## Minimum direct gaps of crystals that contain hafnium

I calculated the minimum direct gaps of 9 crystals that contain hafnium with revPBE, using SIESTA, and collected the results in the table below. Before these calculations, the crystal structures were relaxed with PBEsol. Unlike the other columns, the mean atomic mass needs no calculation beyond the formula.

| crystal | minimum direct gap (eV) | mean atomic mass (u) |
|---|---|---|
| HfTi3O8 (P2) | 2.8 | 37.5 |
| HfTi3O8 (Cm) | 3.0 | 37.5 |
| HfTiO4 (P2_12_12) | 2.7 | 48.4 |
| Zr2HfO6 (I4/mmm) | 3.6 | 50.8 |
| Sr2HfSnO6 (I4/m) | 4.3 | 56.8 |
| Hf3TiO8 (Immm) | 2.6 | 59.3 |
| Hf3TiO8 (P-4m2) | 2.3 | 59.3 |
| Hf3SnO8 (P-4m2) | 2.6 | 65.2 |
| Hf4Se3S5 (Cm) | 0.2 | 92.6 |

- I find the largest minimum direct gap for Sr2HfSnO6 (4.3 eV) and the smallest minimum direct gap for Hf4Se3S5 (0.2 eV).
- The minimum direct gap and the mean atomic mass tend to run against each other: where the minimum direct gap is larger, the mean atomic mass is mostly lower.
- Sr2HfSnO6 has a larger minimum direct gap than HfTi3O8 (P2) (4.3 eV against 2.8 eV), yet its mean atomic mass is higher (56.8 u against 37.5 u).